We calculated the band gaps of 10 crystals that contain sulfur with WC, using Elk. The results are collected in the table. We did not relax the structures again. They had been relaxed earlier with PBEsol. The mean atomic mass was not a result of the calculations. It follows from the formula. These calculations said nothing about whether each crystal can be made. Some are known only on paper.

| crystal | structure | mean atomic mass (u) | band gap (eV) |
|---|---|---|---|
| BeS | zinc blende | 21 | 2.925 |
| MgS | rock salt | 28 | 2.772 |
| Mg3ZnSe2S2 | Cmmm | 45 | 1.120 |
| LaSc2S4I | P4/mmm | 60 | 0.681 |
| LaSc2S4Cl | P4/mmm | 49 | 0.675 |
| Cd2SeS | P-4m2 | 84 | 0.647 |
| HgPbSeS | R3m | 130 | 0.420 |
| HgPbSeS | Pmm2 | 130 | 0.251 |
| Zn2TeS | P6_3mc | 73 | 0.221 |
| Pb6SeS5 | P-3m1 | 124 | 0.174 |

Of the crystals in the table, BeS had the largest band gap (2.925 eV) and Pb6SeS5 the smallest band gap (0.174 eV). As a tendency, a higher mean atomic mass went with a smaller band gap in this table. The trend did not hold for HgPbSeS (R3m) and Zn2TeS: HgPbSeS (R3m) had the higher mean atomic mass (130 u, against 73 u for Zn2TeS), but its band gap, 0.420 eV, was larger than that of Zn2TeS, 0.221 eV.